Values of change in volume per atom and distance to the site's neighbours calculated for gallium-doped crystals that contain selenium

The change in volume per atom and distance to the site's neighbours reported here for 6 gallium-doped crystals that contain selenium are calculated values. They were obtained with CP2K, using PBE.

```
crystal,crystal structure,defect,change in volume (%),mean distance to neighbours (Å)
SnPbSeS,R3m,"Ga-doped, cell of 28 atoms",-2.7,3.02
SnPbSe2,R-3m,"Ga-doped, cell of 28 atoms",-1.8,3.01
Pb3Se2S,Immm,"Ga-doped, cell of 30 atoms",-1.8,3.07
HgCdSe2,P-4m2,"Ga-doped, +0.5% biaxial strain in the (001) plane, cell of 32 atoms",-0.6,2.52
Cd2TeSe,P-4m2,"Ga-doped, cell of 32 atoms",-0.2,2.70
ZnCdSe2,P3m1,"Ga-doped, cell of 32 atoms",1.4,2.61
```

The change in volume per atom ranges from −2.7 % for Ga-doped SnPbSeS to 1.4 % for Ga-doped ZnCdSe2. Where the distance to the site's neighbours is larger, the change in volume per atom is mostly smaller. One deviation from the trend is found when Ga-doped Pb3Se2S is compared with Ga-doped SnPbSeS: with a larger distance to the site's neighbours (3.07 Å against 3.02 Å), Ga-doped Pb3Se2S nevertheless has a change in volume per atom that is larger (−1.8 % against −2.7 %). Averaged over the 3 crystals that contain lead, the change in volume per atom is −2.1 %. For the other crystals, the average is 0.2 %.